Crystals of space group R3, maximum zone-centre phonon frequency without LO shift, elastic constant C44, shear modulus and elastic constant C33

For 13 crystals of space group R3 I calculated the maximum zone-centre phonon frequency without LO shift, elastic constant C44, shear modulus and elastic constant C33 with PET-OMat-S+D3(BJ), running the calculations in UPET 0.3.1. The table lists the results.

```json
[
  {"crystal": "SnPbBr6", "max. phonon at Γ, no LO shift (cm⁻¹)": 196, "C44 (GPa)": 5.89, "shear modulus (GPa)": 5.74, "C33 (GPa)": 19.17},
  {"crystal": "TiPbCl6", "max. phonon at Γ, no LO shift (cm⁻¹)": 316, "C44 (GPa)": 6.50, "shear modulus (GPa)": 5.79, "C33 (GPa)": 19.63},
  {"crystal": "TiPbBr6", "max. phonon at Γ, no LO shift (cm⁻¹)": 232, "C44 (GPa)": 6.51, "shear modulus (GPa)": 6.19, "C33 (GPa)": 20.33},
  {"crystal": "TiPbI6", "max. phonon at Γ, no LO shift (cm⁻¹)": 184, "C44 (GPa)": 6.96, "shear modulus (GPa)": 6.73, "C33 (GPa)": 20.03},
  {"crystal": "Sn3Se5S", "max. phonon at Γ, no LO shift (cm⁻¹)": 279, "C44 (GPa)": 9.37, "shear modulus (GPa)": 18.99, "C33 (GPa)": 34.25},
  {"crystal": "Sr2CaGa3Sn3H3", "max. phonon at Γ, no LO shift (cm⁻¹)": 1242, "C44 (GPa)": 33.45, "shear modulus (GPa)": 31.52, "C33 (GPa)": 54.97},
  {"crystal": "AlGa7As6P2", "max. phonon at Γ, no LO shift (cm⁻¹)": 403, "C44 (GPa)": 46.06, "shear modulus (GPa)": 45.64, "C33 (GPa)": 128.74},
  {"crystal": "Sr2CaGa3Si3H3", "max. phonon at Γ, no LO shift (cm⁻¹)": 1139, "C44 (GPa)": 48.27, "shear modulus (GPa)": 47.14, "C33 (GPa)": 71.77},
  {"crystal": "Li7VO6", "max. phonon at Γ, no LO shift (cm⁻¹)": 720, "C44 (GPa)": 78.94, "shear modulus (GPa)": 60.39, "C33 (GPa)": 178.65},
  {"crystal": "LaFe2BiO6", "max. phonon at Γ, no LO shift (cm⁻¹)": 672, "C44 (GPa)": 65.95, "shear modulus (GPa)": 67.91, "C33 (GPa)": 189.16},
  {"crystal": "Zr3Si3N8", "max. phonon at Γ, no LO shift (cm⁻¹)": 903, "C44 (GPa)": 74.14, "shear modulus (GPa)": 75.28, "C33 (GPa)": 343.44},
  {"crystal": "Li2ZrSO6", "max. phonon at Γ, no LO shift (cm⁻¹)": 850, "C44 (GPa)": 132.86, "shear modulus (GPa)": 102.53, "C33 (GPa)": 269.11},
  {"crystal": "Si3C3N8", "max. phonon at Γ, no LO shift (cm⁻¹)": 1656, "C44 (GPa)": 126.52, "shear modulus (GPa)": 124.83, "C33 (GPa)": 233.28}
]
```

I find the highest shear modulus for Si3C3N8 (124.83 GPa) and the lowest shear modulus for SnPbBr6 (5.74 GPa). Crystals with a higher shear modulus mostly have a higher elastic constant C44 as well. LaFe2BiO6 has a higher shear modulus than Li7VO6 (67.91 GPa against 60.39 GPa), yet its elastic constant C44 is lower (65.95 GPa against 78.94 GPa). Along TiPbCl6 5.79 GPa, TiPbBr6 6.19 GPa, TiPbI6 6.73 GPa, only one element changes, down a group, and each step raises the shear modulus. The 4 crystals that contain lead have a mean shear modulus of 6.11 GPa, the others one of 63.80 GPa.